Calculated formation energy, density and mean nearest-neighbour distance of crystals of three elements

The formation energy, density and mean nearest-neighbour distance in this table rest on calculations with SevenNet-0 in SevenNet and cover 14 crystals of three elements.

```
crystal,structure,formation energy (eV/atom),density (g/cm³),mean nearest-neighbour distance (Å)
HgRhPb4,I422,0.016,12.0,3.0340
Zn4Te3Se,P-43m,-0.536,5.3,2.5880
SrNi2As2,I4/mmm,-0.679,6.5,2.5616
YFeNi4,P-6m2,-0.268,7.6,2.4992
NbV5Ni2,P-4m2,-0.127,7.1,2.4241
BeAl2Ni3,P-3m1,-0.590,6.0,2.3951
Ni3Sn2S2,R-3m,-0.403,6.8,2.3432
MgCuO2,R-3m,-1.515,5.1,2.1244
ZrTi2N3,I4/mmm,-1.721,5.9,2.1186
ZrHf3O8,P-42m,-3.485,9.2,2.0624
ZnGeO3,Pnma,-1.492,6.4,1.9464
Cd2SiO4,Imma,-1.639,6.1,1.9361
Si3SnO8,P2/m,-2.297,5.0,1.8325
Sn2CO6,C222,-1.146,3.7,1.6437
```

The mean nearest-neighbour distance ranges from 1.6437 Å for Sn2CO6 to 3.0340 Å for HgRhPb4. A higher formation energy generally goes along with a larger mean nearest-neighbour distance in this table, although the trend is not strict. Against the trend, the mean nearest-neighbour distance of Sn2CO6 is smaller than that of ZrTi2N3, 1.6437 Å against 2.1186 Å, although its formation energy is higher, −1.146 eV/atom against −1.721 eV/atom. Another exception appears with Zn4Te3Se and NbV5Ni2. Although NbV5Ni2 has the higher formation energy, −0.127 eV/atom compared with −0.536 eV/atom for Zn4Te3Se, its mean nearest-neighbour distance of 2.4241 Å is smaller than that of Zn4Te3Se, which is 2.5880 Å.